Mean nearest-neighbour distance, band gap, lattice parameter c and lattice parameter b computed for crystals of space group Pmmm that contain oxygen

Below are mean nearest-neighbour distance, band gap, lattice parameter c and lattice parameter b of 6 crystals of space group Pmmm that contain oxygen. All values were calculated with optB88-vdW using CP2K 2026.2.

| crystal | mean nearest-neighbour distance (Å) | band gap (eV) | c (Å) | b (Å) |
|---|---|---|---|---|
| ZrHfSn2O8 | 2.091 | 1.7 | 6.861 | 6.835 |
| ZrHfGe2O8 | 1.988 | 0.9 | 6.669 | 6.630 |
| ZrHfSi2O8 | 1.904 | 2.0 | 6.584 | 6.457 |
| BaZrHfPbO6 | 2.261 | 3.4 | 5.929 | 5.929 |
| BaSrZrHfO6 | 2.251 | 3.4 | 5.912 | 5.907 |
| BaCaZrHfO6 | 2.240 | 3.3 | 5.889 | 5.881 |

Crystals with a larger mean nearest-neighbour distance mostly have a larger band gap as well. Compare ZrHfSn2O8 with ZrHfSi2O8: mean nearest-neighbour distance 2.091 Å and 1.904 Å, band gap 1.7 eV and 2.0 eV. Here the larger mean nearest-neighbour distance comes with the smaller band gap. BaZrHfPbO6 has the largest mean nearest-neighbour distance in the table, 2.261 Å, and ZrHfSi2O8 the smallest, 1.904 Å.